Gap between filled and empty levels, distance to the site's neighbours and change in volume per atom of point defects in crystals that contain oxygen

For 8 point defects in crystals that contain oxygen, gap between filled and empty levels, distance to the site's neighbours and change in volume per atom were computed. The method was PBEsol, and the program was the unnamed code. The table shows the results.

| crystal | crystal structure | defect | gap between filled and empty levels (eV) | mean distance to neighbours (Å) | change in volume (%) |
|---|---|---|---|---|---|
| SiSn6O8 | F-43m | V-doped, cell of 60 atoms | 0.000 | 1.7348 | 1.50 |
| ScNbO4 | P2/c | 25% V | 2.462 | 1.9101 | -2.23 |
| BaSnO3 | cubic perovskite | Ga-doped, cell of 40 atoms | 0.000 | 2.0291 | -0.93 |
| LiNbO3 | R3c | 25% Te | 0.000 | 2.0471 | 0.92 |
| SnO2 | Pbcn | 3.12% F | 0.000 | 2.2360 | 1.50 |
| BaSn2PbO6 | Amm2 | 16.7% F | 0.000 | 2.3432 | 10.83 |
| RbCOF3 | P2_1/c | 12.5% Ca | 0.000 | 3.0277 | 4.69 |
| Sr3SiO | Imma | Sn-doped, cell of 40 atoms | 0.065 | 3.5833 | 0.78 |

Sorted by gap between filled and empty levels, the crystals show a mostly falling change in volume per atom. A crystal with a larger gap between filled and empty levels usually has a smaller change in volume per atom. Sn-doped Sr3SiO and Ga-doped BaSnO3 break the trend. The gap between filled and empty levels is larger for Sn-doped Sr3SiO (0.065 eV) than for Ga-doped BaSnO3 (0.000 eV). The change in volume per atom is larger for Sn-doped Sr3SiO (0.78 %) than for Ga-doped BaSnO3 (-0.93 %). The change in volume per atom is largest for BaSn2PbO6 with 16.7% F (10.83 %) and smallest for ScNbO4 with 25% V (-2.23 %).